# Barium-doped crystals that contain oxygen: computed substitution energy, change in volume per atom and distance to the site's neighbours

Listed below are the substitution energy, change in volume per atom and distance to the site's neighbours of 14 barium-doped crystals that contain oxygen. The values were calculated with the unnamed plane-wave code at the r2SCAN level.

| crystal | crystal structure | defect | substitution energy (eV) | change in volume (%) | mean distance to neighbours (Å) |
|---|---|---|---|---|---|
| KNbO3 | Amm2 | Ba-doped, cell of 30 atoms | -2.134 | -0.57 | 2.8201 |
| SrHfO3 | I4/mcm | Ba-doped, cell of 40 atoms | 0.105 | 0.85 | 2.8280 |
| LaYO3 | R32 | Ba-doped, cell of 30 atoms | 4.698 | 2.79 | 2.6946 |
| ZrO2 | P4_2/nmc | Ba-doped, cell of 48 atoms | 6.940 | 3.46 | 2.5817 |
| KCaCO3F | P-6m2 | Ba-doped, cell of 28 atoms | 0.824 | 2.50 | 2.7566 |
| SrNb3O6 | R3m | Ba-doped, cell of 70 atoms | 0.153 | 0.40 | 2.6917 |
| Sr2TiFeO6 | Fm-3m | Ba-doped, cell of 40 atoms | 0.411 | 1.00 | 2.7849 |
| SrMoO4 | I4_1/a | Ba-doped, cell of 48 atoms | 0.244 | 1.84 | 2.7009 |
| KPd2O3 | R-3m | Ba-doped, cell of 48 atoms | -1.822 | 0.50 | 2.6921 |
| SrSiO3 | cubic perovskite | Ba-doped, cell of 40 atoms | 1.523 | 1.43 | 2.6430 |
| La2O3 | Ia-3 | Ba-doped, cell of 40 atoms | 4.576 | 1.16 | 2.6621 |
| MgO2 | Pa-3 | Ba-doped, cell of 48 atoms | 1.852 | 5.04 | 2.5391 |
| CaWO4 | I4_1/a | Ba-doped, cell of 24 atoms | 0.656 | 7.29 | 2.6488 |
| Y2O3 | P-3m1 | Ba-doped, cell of 45 atoms | 5.670 | 2.67 | 2.6306 |

In most cases, the substitution energy is lower where the distance to the site's neighbours is larger. An exception is provided by Ba-doped LaYO3 and Ba-doped CaWO4: Ba-doped LaYO3 has the larger distance to the site's neighbours (2.6946 Å against 2.6488 Å), yet its substitution energy is higher (4.698 eV against 0.656 eV). Averaged over the 3 crystals that contain potassium, the distance to the site's neighbours amounts to 2.7563 Å. The average over the rest of the table is 2.6732 Å.